**Crystals that contain fluorine: maximum atomic spin moment, formation energy and band gap on the k-point mesh**

Below are calculated values of maximum atomic spin moment, formation energy and band gap on the k-point mesh for 8 crystals that contain fluorine. The calculations used PBE+U in VASP 6.6.1. Zero stands for any gap under 0.1 eV.

| crystal | structure | max. spin moment of an atom (μB) | formation energy (eV/atom) | gap on the k-point mesh (eV) |
|---|---|---|---|---|
| NaCrOF3 | P2_1 | 2.34 | −2.65 | 0.80 |
| GaFeAg2F7 | Imma | 3.78 | −2.24 | 1.03 |
| K3Cr2O2F7 | C2/c | 2.15 | −2.71 | 1.12 |
| Rb2NiF5 | Cmcm | 1.01 | −2.52 | 1.86 |
| CaVF5 | C2/c | 1.90 | −3.69 | 2.55 |
| Li4MnF8 | P2 | 2.98 | −2.94 | 2.58 |
| NaGaFeF6 | P321 | 3.80 | −2.86 | 2.99 |
| Ba4Fe3F14 | P-62m | 3.77 | −3.51 | 3.71 |

The band gap on the k-point mesh tends to fall as the formation energy rises. Some crystals do not follow this. NaGaFeF6 and CaVF5 do not fit the tendency. The formation energy is −2.86 eV/atom for NaGaFeF6 and −3.69 eV/atom for CaVF5. The band gap on the k-point mesh is 2.99 eV for NaGaFeF6 and 2.55 eV for CaVF5, so the band gap on the k-point mesh of NaGaFeF6 is larger. The formation energy is highest for GaFeAg2F7, with −2.24 eV/atom. It is lowest for CaVF5, with −3.69 eV/atom.